Listed below are 8 films that contain sodium with their ionisation energy and minimum direct gap, calculated in VASP at the r2SCAN level. The geometries had been relaxed with PBE before the present calculations.

| crystal | crystal structure | film | ionisation energy (eV) | minimum direct gap (eV) |
|---|---|---|---|---|
| KNaSe(100) | Pnma | 8.1 Å | 3.6 | 2.138 |
| NaBiTe2(11-20) | R-3m | 9.0 Å | 5.1 | 1.486 |
| NaAgO(110) | half-Heusler | 8.1 Å | 3.5 | 0.288 |
| NaNO2(010) | Imm2 | 13.7 Å | 6.6 | 2.345 |
| CsNa2BO3(100) | – | 9 Å, O at the surface | 4.2 | 2.358 |
| NaAlGe(100) | P4/nmm | 4.2 Å | 3.2 | 0.288 |
| Na3Sb(10-10) | P6_3/mmc | 4.6 Å | 2.8 | 0.562 |
| Na6PbO5(100) | I4mm | 11.7 Å | 3.7 | 0.299 |

Ordering the crystals by minimum direct gap shows that the ionisation energy is generally higher where the minimum direct gap is larger. The tendency does not hold for Na3Sb(10-10) compared with NaAgO(110). Although the minimum direct gap of Na3Sb(10-10) is larger, at 0.562 eV against 0.288 eV, its ionisation energy of 2.8 eV is lower than the 3.5 eV of NaAgO(110).